# Crystals that contain titanium: mean nearest-neighbour distance and formation energy

Here are mean nearest-neighbour distance and formation energy of 9 crystals that contain titanium. Every number comes from an AM05 calculation in VASP.

```json
[
  {"crystal": "Ti3Ir3Si2Ge (P-62m)", "mean nearest-neighbour distance (Å)": 2.4861, "formation energy (eV/atom)": -0.9103},
  {"crystal": "HfTi2C3 (P-3m1)", "mean nearest-neighbour distance (Å)": 2.1883, "formation energy (eV/atom)": -0.8729},
  {"crystal": "Ti2TaC3 (P-3m1)", "mean nearest-neighbour distance (Å)": 2.1666, "formation energy (eV/atom)": -0.8391},
  {"crystal": "TiPt (CsCl type)", "mean nearest-neighbour distance (Å)": 2.7153, "formation energy (eV/atom)": -0.7674},
  {"crystal": "HfTi2WSi4 (Pm)", "mean nearest-neighbour distance (Å)": 2.4759, "formation energy (eV/atom)": -0.6634},
  {"crystal": "HfTi4Ta2VSi8 (Cmmm)", "mean nearest-neighbour distance (Å)": 2.5715, "formation energy (eV/atom)": -0.5126},
  {"crystal": "TiPdGe2 (Pmn2_1)", "mean nearest-neighbour distance (Å)": 2.5729, "formation energy (eV/atom)": -0.4606},
  {"crystal": "TiSn (NiAs type)", "mean nearest-neighbour distance (Å)": 2.7818, "formation energy (eV/atom)": -0.1146},
  {"crystal": "TiMo3 (Cmmm)", "mean nearest-neighbour distance (Å)": 2.6859, "formation energy (eV/atom)": -0.0680}
]
```

Mean nearest-neighbour distance ranges from 2.1666 Å for Ti2TaC3 to 2.7818 Å for TiSn. In most cases, the crystal with the larger mean nearest-neighbour distance also has the higher formation energy. The tendency breaks for Ti3Ir3Si2Ge and Ti2TaC3. Although the mean nearest-neighbour distance of Ti3Ir3Si2Ge (2.4861 Å) is larger than that of Ti2TaC3 (2.1666 Å), the formation energy of Ti3Ir3Si2Ge (-0.9103 eV/atom) is lower than that of Ti2TaC3 (-0.8391 eV/atom).